The table lists the minimum direct gap, Poisson's ratio and elastic constant C44 of 16 crystals of three elements, calculated with r2SCAN+D3(BJ)-ATM in the unnamed plane-wave code.

| crystal | minimum direct gap (eV) | Poisson's ratio | C44 (GPa) |
|---|---|---|---|
| TiSiO4 (F-43m) | 4.8 | 0.3959 | 36.28 |
| Al2SbAs (P3m1) | 1.0 | 0.2585 | 33.12 |
| MoSeS (P-6m2) | 0.8 | 0.2176 | 14.18 |
| HfTiS4 (P-3m1) | 0.7 | 0.2120 | 10.60 |
| WSeS (P-6m2) | 1.0 | 0.2079 | 14.53 |
| Zn2SeS (P-4m2) | 2.2 | 0.3065 | 45.34 |
| ScInN2 (P3m1) | 1.8 | 0.3450 | 53.70 |
| LiAuO (I4/mmm) | 2.0 | 0.3538 | 15.53 |
| Al3Sb2As (P3m1) | 0.7 | 0.2641 | 28.07 |
| Al3AsP2 (P3m1) | 2.9 | 0.2620 | 43.59 |
| ScInO3 (R3c) | 3.5 | 0.3180 | 77.82 |
| Au2BrF (I4_1md) | 1.1 | 0.4022 | 4.10 |
| ZrTiS4 (P-3m1) | 0.7 | 0.2149 | 10.79 |
| SnSiO4 (F-43m) | 3.8 | 0.4041 | 38.47 |
| GeSeS (P3m1) | 1.0 | 0.2408 | 8.62 |
| MoTeSe (R3m) | 1.4 | 0.2177 | 14.87 |

Of the crystals listed, ScInO3 has the highest elastic constant C44, at 77.82 GPa, and Au2BrF the lowest elastic constant C44, at 4.10 GPa. A larger minimum direct gap mostly goes with a higher elastic constant C44. An exception is Au2BrF: its minimum direct gap is larger than that of Al3Sb2As (1.1 eV against 0.7 eV), yet its elastic constant C44 is lower (4.10 GPa against 28.07 GPa). A further exception is TiSiO4. Its minimum direct gap of 4.8 eV is larger than that of ScInN2 (1.8 eV), yet its elastic constant C44 of 36.28 GPa is lower than the 53.70 GPa of ScInN2. The 4 crystals that contain oxygen have a mean elastic constant C44 of 42.02 GPa, the others one of 23.46 GPa.